Crystals that contain nitrogen and their calculated density, maximum zone-centre phonon frequency without LO shift and minimum optical phonon frequency

The table below gives density, maximum zone-centre phonon frequency without LO shift and minimum optical phonon frequency for 9 crystals that contain nitrogen. All values were obtained from PET-OMat-S calculations carried out in UPET.

| crystal | density (g/cm³) | max. phonon at Γ, no LO shift (cm⁻¹) | min. optical phonon at Γ (cm⁻¹) |
|---|---|---|---|
| Cr2W3N5 (P-6m2) | 12.445 | 552 | 33.32 |
| HfMoN2 (Imm2) | 11.333 | 575 | 103.50 |
| TaNb3N4 (C2/m) | 9.695 | 600 | -98.04 |
| GaFe2N (P2_1) | 7.354 | 626 | 79.65 |
| Al2InSb5N8 (I-4m2) | 5.734 | 620 | -249.50 |
| V3Al2N (P4_132) | 5.037 | 577 | 154.44 |
| Ti5C2N3 (P-6m2) | 4.971 | 665 | 65.59 |
| ScGaB2N4 (P-42m) | 4.360 | 860 | 190.87 |
| Al4InPN6 (P3m1) | 4.026 | 783 | -239.86 |

The values of the density span a range between Al4InPN6, at 4.026 g/cm³, and Cr2W3N5, at 12.445 g/cm³. A higher density is mostly accompanied by a lower maximum zone-centre phonon frequency without LO shift in this set, though not in every case. An example that departs from the trend is GaFe2N. Its density of 7.354 g/cm³ lies above the 5.037 g/cm³ of V3Al2N, yet its maximum zone-centre phonon frequency without LO shift is higher: 626 cm⁻¹ against 577 cm⁻¹. Where a phonon frequency in the table is negative, it should be read as an imaginary frequency. This means that the structure is not stable in the form considered.